The table lists the formation energies of 9 crystals that contain tin, which we calculate with PBEsol in GPAW 26.7.0. The mean atomic mass does not come from the calculations: it follows from the formula.

| crystal | structure | mean atomic mass (u) | formation energy (eV/atom) |
|---|---|---|---|
| KYSn2O6 | Amm2 | 46 | -2.1535 |
| CaCu2SnSe4 | I-4 | 75 | -0.5911 |
| Ge2SnSe2S | P3m1 | 76 | -0.3196 |
| Tl2GeSnCl6 | P4/mmm | 81 | -0.9147 |
| Zn3Pd3GeSn | Pm | 88 | -0.3414 |
| Cu4Hg2GeSnSe8 | Amm2 | 92 | -0.2498 |
| Ag12Sn3Sb | Fmm2 | 111 | -0.0351 |
| AgAuPdSn | Pmn2_1 | 132 | -0.2390 |
| Si4Sn3Pb9 | P3m1 | 146 | 0.3654 |

The formation energy is highest for Si4Sn3Pb9, at 0.3654 eV/atom, and lowest for KYSn2O6, at -2.1535 eV/atom. Sorting the rows by mean atomic mass shows that the formation energy mostly grows along with it, so a higher mean atomic mass tends to mean a higher formation energy. Tl2GeSnCl6 and CaCu2SnSe4 go against this tendency: Tl2GeSnCl6 has the higher mean atomic mass (81 u against 75 u), yet its formation energy is lower, -0.9147 eV/atom against -0.5911 eV/atom.

Whether all of these crystals can be made lies outside what such calculations show, and some are known only on paper.